Crystals that contain yttrium compared by maximum zone-centre phonon frequency without LO shift and band gap

Collected below are 15 crystals that contain yttrium and their maximum zone-centre phonon frequency without LO shift and band gap, each value the result of a PBEsol calculation in VASP 6.6.1.

```
crystal    structure  max. phonon at Γ, no LO shift (cm⁻¹)  band gap (eV)
YTiSn         P4/nmm                                 228.1           0.00
YNi3      Cu3Au type                                 240.1           0.00
LuYMgOs        F-43m                                 269.0           0.00
YGaP2           P3m1                                 345.5           0.73
LiYInP2         Pmmm                                 407.9           0.00
YInN2           Cmmm                                 541.0           0.78
La2YScO6        P3m1                                 592.7           3.53
YGa2InN4        P2/m                                 606.0           0.21
YAlN2       I4_1/amd                                 634.3           1.04
YCuO2           R-3m                                 674.1           2.62
YScBN3          Imm2                                 675.7           0.75
YAuO2       P6_3/mmc                                 684.0           2.62
YAl2N3          P3m1                                 773.2           2.12
YV2GaO8          I-4                                 830.9           1.83
LuYH6O6          P-6                                3650.5           3.71
```

Where the band gap is larger, the maximum zone-centre phonon frequency without LO shift is mostly higher too. La2YScO6 and YScBN3 go against this tendency. La2YScO6 has the larger band gap (3.53 eV against 0.75 eV), yet its maximum zone-centre phonon frequency without LO shift is lower than that of YScBN3: 592.7 cm⁻¹ compared with 675.7 cm⁻¹. Split the table in two. The 5 crystals that contain oxygen average 2.86 eV in band gap, the remainder 0.56 eV. With PBEsol, calculated band gaps tend to fall below the measured values.